For 9 point defects in crystals that contain phosphorus, the change in volume per atom and maximum gap near the Fermi level given below were obtained from PBE calculations carried out in the unnamed code.

| crystal | crystal structure | defect | change in volume (%) | max. gap near the Fermi level (eV) |
|---|---|---|---|---|
| GeSnP4O14 | P1 | 25% Si | 3.749 | 3.815 |
| GaAlP2 | P-4m2 | Cd-doped, cell of 32 atoms | 1.270 | 1.498 |
| MgGeP2 | Pna2_1 | Al-doped, cell of 32 atoms | 0.036 | 1.368 |
| Ca4P2O | I4/mmm | N-doped, cell of 35 atoms | 0.615 | 1.243 |
| Ga2InP3 | Cm | As-doped, −3.6% biaxial strain in the (11-20) plane, cell of 24 atoms | 0.608 | 0.717 |
| Ca2Be4As3P | Cm | Te-doped, cell of 50 atoms | 1.130 | 0.643 |
| Ba3P4 | Fdd2 | Y-doped, cell of 28 atoms | −3.147 | 0.495 |
| AlIn2AsP2 | P3m1 | Te-doped, cell of 24 atoms | 2.877 | 0.453 |
| BP | R-3m | 12.5% Ge | 2.479 | 0.333 |

A comparison of the change in volume per atom and maximum gap near the Fermi level columns reveals no consistent trend. The maximum gap near the Fermi level ranges from 0.333 eV for BP with 12.5% Ge to 3.815 eV for GeSnP4O14 with 25% Si.